The table lists the minimum direct gap, mean nearest-neighbour distance and electron affinity of 12 films that contain bromine. All values were calculated with PBE in Quantum ESPRESSO.

| crystal | crystal structure | film | minimum direct gap (eV) | mean nearest-neighbour distance (Å) | electron affinity (eV) |
|---|---|---|---|---|---|
| Rb2BrCl(110) | P4/mmm | 8.7 Å | 3.788 | 3.461 | 1.55 |
| K3BrCl2(001) | Immm | 20.7 Å | 4.212 | 3.172 | 1.41 |
| TlBr(001) | rock salt | 6.8 Å | 3.036 | 3.128 | 2.46 |
| CsPbBr3(100) | I4/mcm | 12.5 Å | 2.325 | 3.095 | 3.61 |
| CsCdBr3(10-10) | P6_3/mmc | 13.7 Å | 3.041 | 3.005 | 2.80 |
| K2PtBr6(111) | Fm-3m | 6.1 Å | 1.605 | 2.709 | 4.72 |
| Ag2IBr(100) | P4/nmm | 6.4 Å | 0.513 | 2.626 | 4.81 |
| WSBr(001) | F-43m | 15.1 Å | 0.582 | 2.492 | 3.99 |
| Hg2PBr(11-20) | R3m | 4.3 Å | 2.462 | 2.483 | 3.80 |
| CuBr(110) | zinc blende | 4.0 Å | 1.406 | 2.378 | 3.28 |
| Si4Br(111) | – | 13 Å, H-capped, Br at the surface | 1.485 | 2.316 | 4.52 |
| ZnCdBrN(11-20) | R3m | 3.5 Å | 0.374 | 2.182 | 4.15 |

Where the minimum direct gap is larger, the electron affinity is usually smaller. One exception concerns K2PtBr6(111) and WSBr(001). Of the two, K2PtBr6(111) has the larger minimum direct gap, at 1.605 eV compared with 0.582 eV. Its electron affinity of 4.72 eV is nevertheless larger than the 3.99 eV found for WSBr(001). A further exception is Hg2PBr(11-20), which has a larger minimum direct gap than CuBr(110) (2.462 eV against 1.406 eV). Its electron affinity, however, is larger, at 3.80 eV against 3.28 eV. Of the crystals listed, K3BrCl2(001) has the largest minimum direct gap, at 4.212 eV. The smallest minimum direct gap belongs to ZnCdBrN(11-20), at 0.374 eV.